Calculation setup: PBE, code GPAW. The table gives density and volume per atom for 12 crystals of space group Cm.

```
crystal      density (g/cm³)  volume per atom (Å³)
AlGa3O6                 5.08                 10.85
YSc3Al2N6               4.37                 11.45
Be6TeSe5                4.37                 18.27
BaSrAlGa7               5.43                 22.63
Ge2TeS                  5.16                 24.55
AlGa3InAs5              4.84                 24.90
MgZnSe2                 4.08                 25.20
Si3GeSn2                4.28                 25.50
GeSnSe2                 5.63                 25.76
AlIn4BiP4               4.98                 27.32
Ge3SnPb3C               7.13                 28.26
AlGaInSb2As             4.94                 29.71
```

- Volume per atom and density show no clear relation in this table.
- Density in g/cm³ = 1.6605 × (mean atomic mass in u) / (volume per atom in Å³).
- The 3 crystals that contain tin have a mean density of 5.68 g/cm³, the rest a mean of 4.81 g/cm³.
- The density of Ge3SnPb3C is the highest in the set (7.13 g/cm³), and that of MgZnSe2 is the lowest (4.08 g/cm³).
- Si3GeSn2 and GeSnSe2 have nearly the same volume per atom (25.50 Å³ and 25.76 Å³) but clearly different density (4.28 g/cm³ and 5.63 g/cm³).

Volumes from PBE tend to come out a little large, which makes the densities a little low.